Calculated band gaps of crystals of three elements

Values: band gaps of 9 crystals of three elements, obtained from rVV10 calculations run in VASP. All structures had been relaxed with PBEsol first. The mean atomic mass follows directly from the formula.

| crystal | structure | band gap (eV) | mean atomic mass (u) |
|---|---|---|---|
| Sr2ZrO4 | I4/mmm | 3.29 | 47 |
| Li2SnN2 | P-3m1 | 2.04 | 32 |
| TiSi2C3 | P3m1 | 1.25 | 23 |
| Sc3InN4 | R-3m | 0.66 | 38 |
| TaVO5 | I4mm | 0.18 | 45 |
| MnFe2Co | Cmmm | 0.00 | 56 |
| MnFe2Co | P4/mmm | 0.00 | 56 |
| LaNi2Si | R-3m | 0.00 | 71 |
| Mn2CdSi | P4/mmm | 0.00 | 63 |

The 3 crystals that contain manganese have a mean band gap of 0.00 eV, the others one of 1.24 eV. Broadly, mean atomic mass and band gap run opposite, so a higher mean atomic mass usually means a smaller band gap. Sr2ZrO4 goes against this: its mean atomic mass is higher than that of TiSi2C3 (47 u against 23 u), yet its band gap is larger (3.29 eV against 1.25 eV).